Let me start with what is in the table: 11 point defects in crystals that contain iridium and their defect formation energy, density of states near the Fermi level and outward shift of the neighbours, each value from a VASP calculation with r2SCAN.

| crystal | crystal structure | defect | defect formation energy (eV) | DOS within 0.4 eV of the Fermi level (states/eV per atom) | mean outward shift of neighbours (Å) |
|---|---|---|---|---|---|
| VIr3 | I4/mmm | V-on-Ir antisite (site 1 of 2), cell of 32 atoms | 1.5 | 0.742 | 0.0 |
| Ir5Ru3 | Amm2 | Ru vacancy (site 2 of 3), cell of 31 atoms | 1.7 | 0.979 | 0.0 |
| Al2RhIr | P4/mmm | Al vacancy, cell of 31 atoms | 2.2 | 0.153 | 0.0 |
| LaIrSi3 | I4mm | Ir-on-La antisite, cell of 25 atoms | 4.4 | 0.292 | 0.0 |
| Be2AlGaIr4 | R-3m | Ir vacancy (next to 1 Al, 4 Be and 3 Ga), cell of 31 atoms | 2.1 | 0.309 | 0.0 |
| Ir2RuSi6 | P-3m1 | Si vacancy (next to 1 Ir, 3 Ru and 6 Si), cell of 35 atoms | 0.9 | 0.399 | 0.0 |
| Al3Cu3Ir2 | P3m1 | Ir vacancy (next to 6 Al and 5 Cu), cell of 31 atoms | 2.0 | 0.346 | 0.0 |
| TaIr3 | Cu3Au type | Ta vacancy, cell of 31 atoms | 2.3 | 0.598 | 0.0 |
| CuIr | P4/mmm | Ir vacancy, cell of 31 atoms | 0.9 | 1.262 | 0.0 |
| AlIr3 | Cu3Au type | Ir-on-Al antisite, cell of 32 atoms | −0.7 | 0.796 | 0.0 |
| IrRe3 | I4/mmm | Ir-on-Re antisite (site 1 of 2), cell of 32 atoms | 0.3 | 0.739 | 0.0 |

As a rough rule in this table, a higher density of states near the Fermi level goes along with a lower defect formation energy, with some exceptions. Take the Ru vacancy in Ir5Ru3 and the Ir-on-Re antisite in IrRe3, though. The density of states near the Fermi level of the Ru vacancy in Ir5Ru3 is higher, 0.979 states/eV per atom to 0.739 states/eV per atom, but its defect formation energy, at 1.7 eV, is higher than the 0.3 eV of the Ir-on-Re antisite in IrRe3. If we look down the defect formation energy column, the Ir-on-La antisite in LaIrSi3 has the highest defect formation energy, 4.4 eV, while the Ir-on-Al antisite in AlIr3 has the lowest defect formation energy, −0.7 eV. Every defect is neutral. Its energy is for atoms exchanged with the pure elements.